# Results for crystals that contain aluminium: longitudinal speed of sound, Debye temperature and volume per atom

Below are 17 crystals that contain aluminium with their longitudinal speed of sound, Debye temperature and volume per atom. All values were calculated with MACE-MPA-0 using MACE.

| crystal | longitudinal speed of sound (km/s) | elastic Debye temperature (K) | volume per atom (Å³) |
|---|---|---|---|
| Ba10Al10InPb (Pmm2) | 3.412 | 203 | 32.855 |
| AlGaCu2Te2Se2 (C2) | 3.949 | 237 | 25.336 |
| AlGa2As3 (Cm) | 5.022 | 309 | 23.561 |
| Sc2AlGa3P6 (P31m) | 5.764 | 334 | 22.760 |
| La2Al6AuPt (Cm) | 4.719 | 317 | 20.706 |
| LiCr4AlS8 (F-43m) | 6.239 | 406 | 18.117 |
| Al2Ni (antifluorite) | 6.562 | 476 | 15.199 |
| AlCoGe (Imma) | 5.464 | 343 | 14.851 |
| Al5Ni2Pt2Ir (Cm) | 5.058 | 357 | 14.834 |
| AlTlNi2 (P4/mmm) | 4.261 | 277 | 14.503 |
| Al3CoIr2 (P-3m1) | 5.754 | 432 | 13.147 |
| Y2Al3GaN6 (Cm) | 7.131 | 515 | 13.106 |
| Al2CoCu (P4/mmm) | 6.488 | 497 | 12.272 |
| Y2Sc4AlInN8 (P-1) | 7.984 | 680 | 12.155 |
| AlGaIn2O6 (Pm) | 6.647 | 517 | 11.604 |
| Sc3AlIn2N6 (C2/m) | 7.671 | 655 | 11.535 |
| NbAl5C6 (C2/m) | 7.952 | 601 | 10.292 |

Among these, Y2Sc4AlInN8 has the highest Debye temperature (680 K) and Ba10Al10InPb has the lowest Debye temperature (203 K). There is a general tendency here: the longitudinal speed of sound is mostly higher where the Debye temperature is higher. Compare Al5Ni2Pt2Ir with Sc2AlGa3P6. Although the Debye temperature of Al5Ni2Pt2Ir is higher (357 K against 334 K), its longitudinal speed of sound is lower, at 5.058 km/s against 5.764 km/s.